Computed substitution energy and distance to the site's neighbours for a set of point defects in crystals that contain carbon

For 6 point defects in crystals that contain carbon, the substitution energy and distance to the site's neighbours were calculated with PBE, using VASP 6.6.1. The results are given in the table below.

```
crystal   crystal structure                      defect  substitution energy (eV)  mean distance to neighbours (Å)
C                   diamond   O-doped, cell of 54 atoms                     5.431                            1.728
Ti3CN2                P-3m1  Se-doped, cell of 24 atoms                     4.368                            2.405
Si7Ge2C3                 Cm  As-doped, cell of 36 atoms                     0.041                            2.394
Si2GeC                  R3m  As-doped, cell of 28 atoms                    -0.062                            2.344
HfNb3C4                R-3m   Y-doped, cell of 32 atoms                     1.558                            2.377
TiTa2C3               P-3m1   B-doped, cell of 24 atoms                     0.386                            2.235
```

No consistent pattern links the substitution energy to the distance to the site's neighbours here.

The energies listed assume neutral defects and atoms exchanged with the pure elements.